For 8 crystals of three elements I computed the density of states near the Fermi level, maximum atomic spin moment and degree of spin polarisation near the Fermi level using PBE as implemented in VASP. The values are collected below. The mean atomic mass is not a result of the calculations. It follows directly from the formula.

\begin{tabular}{lrrrrr}
\hline
crystal & structure & DOS within 0.2 eV of the Fermi level (states/eV per atom) & max. spin moment of an atom (μB) & degree of spin polarisation (\%) & mean atomic mass (u) \\
\hline
Co3Ni5Ru2 & P-6m2 & 1.573 & 1.5 & 51.74 & 67.2 \\
MnCoNi6 & Pmm2 & 1.190 & 3.2 & 63.60 & 58.3 \\
MnSnTe3 & R3 & 0.483 & 3.7 & 32.22 & 111.3 \\
VCrO3 & R-3 & 0.527 & 2.5 & 99.86 & 30.2 \\
VSi3C4 & P3m1 & 0.257 & 0.5 & 20.51 & 22.9 \\
Al5Co2Ir3 & C2/m & 0.376 & 0.2 & 37.86 & 82.9 \\
MnMoB8 & P2/m & 0.130 & 0.7 & 16.05 & 23.7 \\
Co2Cu2Ag & R3m & 0.928 & 1.7 & 66.49 & 70.6 \\
\hline
\end{tabular}

In this set the density of states near the Fermi level is lowest for MnMoB8 (0.130 states/eV per atom) and highest for Co3Ni5Ru2 (1.573 states/eV per atom). Crystals with a higher density of states near the Fermi level mostly have a higher degree of spin polarisation near the Fermi level as well, though not without exceptions. Compare Co3Ni5Ru2 with VCrO3: the first has the higher density of states near the Fermi level (1.573 states/eV per atom against 0.527 states/eV per atom) and still the lower degree of spin polarisation near the Fermi level (51.74 % against 99.86 %).